# Density of states near the Fermi level and work function of films that contain molybdenum

This table covers 10 films that contain molybdenum. For each crystal it gives density of states near the Fermi level and work function. The values come from LDA calculations run in VASP 6.6.1. Before these calculations, the structures had been relaxed with r2SCAN.

| crystal | crystal structure | film | DOS within 0.2 eV of the Fermi level (states/eV per atom) | work function (eV) |
|---|---|---|---|---|
| TiMo2S4(010) | C2/m | 6.3 Å | 0.84 | 5.0 |
| MoAsP(010) | Cmc2_1 | 22.9 Å | 0.28 | 5.0 |
| NiMo2(101) | I4/mcm | 9.2 Å | 1.24 | 4.9 |
| ReMoTe2S2(110) | Imm2 | 15.0 Å | 0.34 | 4.8 |
| ZrIr2MoSi2(100) | Pmn2_1 | 7.6 Å | 0.75 | 4.8 |
| WMoSi3Ge(010) | Amm2 | 9.1 Å | 0.53 | 4.6 |
| TiMoC2(11-20) | R-3m | 4.5 Å | 0.44 | 4.5 |
| WMo2(0001) | CdI2 type | 13.6 Å | 0.82 | 4.3 |
| Ag2Mo3(100) | C2/m | 13.6 Å | 0.71 | 4.3 |
| Ti2MoSi6(001) | C222 | 12.9 Å | 0.63 | 3.9 |

The density of states near the Fermi level does not follow the work function in any clear way here.